Values of mean nearest-neighbour distance and formation energy for a set of crystals of four elements

Here are 16 crystals of four elements with their mean nearest-neighbour distance and formation energy, calculated with MACE-MPA-0 using MACE. The average atomic mass column needs no calculation beyond the formula itself.

| crystal | mean nearest-neighbour distance (Å) | mean atomic mass (u) | formation energy (eV/atom) |
|---|---|---|---|
| TaMo3Si4Ge4 (I4mm) | 2.6393 | 72.64 | -0.297 |
| AlGaAg2Se4 (I-4) | 2.4952 | 78.54 | -0.552 |
| AlIn4Sb2As3 (R3m) | 2.6859 | 95.45 | -0.192 |
| ZrHfCrN3 (I4mm) | 2.1227 | 60.62 | -1.315 |
| MgSnSeC (Amm2) | 2.2851 | 58.50 | 0.028 |
| LaSc2AlO6 (R32) | 1.9694 | 35.18 | -3.331 |
| HfRh3Ir3As4 (Amm2) | 2.4711 | 123.96 | -0.363 |
| CaMg3CdO5 (Imm2) | 2.1826 | 30.54 | -2.453 |
| TaNb3P3C (R3m) | 2.3976 | 70.58 | -0.595 |
| ScAl4InN6 (P3m1) | 1.9353 | 29.31 | -1.169 |
| ZnGeBi2O6 (R3) | 2.0275 | 65.20 | -1.523 |
| BeAg2PbSe4 (I-4) | 2.4032 | 93.48 | -0.304 |
| NaLaRu2O6 (Imm2) | 2.0761 | 46.00 | -1.839 |
| Zr2HfVS8 (C2/m) | 2.4767 | 55.70 | -1.308 |
| MgCd3Se2S2 (Cmm2) | 2.5572 | 72.95 | -0.806 |
| AlCuSn2O6 (Pmm2) | 2.0170 | 42.39 | -1.549 |

Where the mean atomic mass is higher, the formation energy tends to be higher too. Compare AlGaAg2Se4 with MgSnSeC. The mean atomic mass of AlGaAg2Se4 is higher (78.54 u against 58.50 u), and still its formation energy of -0.552 eV/atom is lower than that of MgSnSeC, which is 0.028 eV/atom.